**Electron affinity, ionisation energy and minimum direct gap for a set of films with (010) faces**

This table contains electron affinity, ionisation energy and minimum direct gap of 12 films with (010) faces. The values come from PBEsol+D3(BJ) calculations run in GPAW 26.7.0. All structures were first relaxed with r2SCAN and then used as input.

| crystal | crystal structure | film | electron affinity (eV) | ionisation energy (eV) | minimum direct gap (eV) |
|---|---|---|---|---|---|
| Ge2SnN4(010) | P2_1/m | 8.0 Å | 5.542 | 5.794 | 0.252 |
| ZnCdSeS(010) | Pmc2_1 | 21.1 Å | 4.477 | 5.638 | 1.161 |
| Cd3Te2Se(010) | Imm2 | 13.5 Å | 4.281 | 5.355 | 1.074 |
| Al3GaIn2As3P3(010) | Cm | 12.1 Å | 4.130 | 5.251 | 1.417 |
| Ga6As5P(010) | Cm | 11.9 Å | 4.083 | 4.976 | 1.167 |
| Mg2Zn4Te3S3(010) | Cm | 18.5 Å | 4.029 | 5.323 | 1.294 |
| LiInSe2(010) | Pna2_1 | 4.2 Å | 3.911 | 6.167 | 2.295 |
| AlIn2P3(010) | Cc | 10.5 Å | 3.905 | 5.344 | 1.438 |
| NaNO2(010) | Imm2 | 5.4 Å | 3.844 | 6.358 | 2.514 |
| AlGa2As2P(010) | Cm | 4.0 Å | 3.733 | 5.539 | 1.936 |
| Ag4TeSe(010) | Pc | 4.3 Å | 3.716 | 5.101 | 1.445 |
| CsBaI3(010) | Pnma | 10.5 Å | 2.242 | 5.817 | 3.575 |

Electron affinity and minimum direct gap tend to move in opposite directions here. Crystals with a larger electron affinity mostly show a smaller minimum direct gap. LiInSe2(010) and Ag4TeSe(010) do not follow this tendency. LiInSe2(010) has the larger electron affinity (3.911 eV against 3.716 eV), but its minimum direct gap is larger (2.295 eV against 1.445 eV). The largest minimum direct gap in the table belongs to CsBaI3(010) (3.575 eV), the smallest to Ge2SnN4(010) (0.252 eV).